Crystals of space group Cmmm that contain indium: calculated band gaps

The band gaps given below for 11 crystals of space group Cmmm that contain indium come from calculations with PBE in GPAW. All structures were relaxed with PBEsol before these calculations. The mean atomic mass listed in the table is taken from the formula rather than from the calculations.

| crystal | band gap (eV) | mean atomic mass (u) |
|---|---|---|
| MgIn3 | 0.000 | 92 |
| InCo2Ni | 0.000 | 73 |
| AlIn3Pt2 | 0.000 | 127 |
| LaIn2Pd | 0.000 | 119 |
| AlIn3Au2 | 0.000 | 128 |
| YInN2 | 0.834 | 58 |
| Y3InN4 | 0.891 | 55 |
| ScAlIn2N4 | 1.111 | 45 |
| ScInN2 | 1.281 | 47 |
| NbInO4 | 2.098 | 45 |
| LiInF4 | 4.596 | 33 |

On the whole, crystals with a higher mean atomic mass tend to have a smaller band gap, although the trend is not without exceptions. ScInN2 and ScAlIn2N4 go against this tendency: with a mean atomic mass of 47 u, ScInN2 exceeds ScAlIn2N4 (45 u) in this respect, yet its band gap, 1.281 eV, is larger than that of ScAlIn2N4, 1.111 eV.